The table below lists the work function and density of states near the Fermi level of 10 films with (111) faces, as calculated with revPBE in GPAW 26.7.0. The geometries entering the workflow had already been relaxed using PBEsol, not the method of the property calculations.

| crystal | crystal structure | film | work function (eV) | DOS within 0.2 eV of the Fermi level (states/eV per atom) |
|---|---|---|---|---|
| AuSn2(111) | fluorite | 3.9 Å | 4.03 | 0.56 |
| TaIn3(111) | – | 9 Å, Ta at the surface | 4.11 | 1.31 |
| MnNi3(111) | Cu3Au type | 8.1 Å | 4.71 | 1.16 |
| Mg3Sc(111) | Cu3Au type | 5.2 Å | 3.67 | 1.31 |
| In3W(111) | – | 9 Å, W at the surface | 4.17 | 1.33 |
| In3Ag(111) | – | 9 Å, Ag at the surface | 3.90 | 0.36 |
| CoSi2(111) | fluorite | 9.2 Å | 5.02 | 0.70 |
| VPt3(111) | Cu3Au type | 8.9 Å | 5.07 | 1.15 |
| CoCu3(111) | Cu3Au type | 4.1 Å | 4.02 | 1.03 |
| ScIn3(111) | Cu3Au type | 5.1 Å | 3.64 | 0.98 |

Within this set of crystals, the work function does not depend on the density of states near the Fermi level in any evident manner. The highest density of states near the Fermi level in this set belongs to In3W(111) (1.33 states/eV per atom), and the lowest density of states near the Fermi level belongs to In3Ag(111) (0.36 states/eV per atom).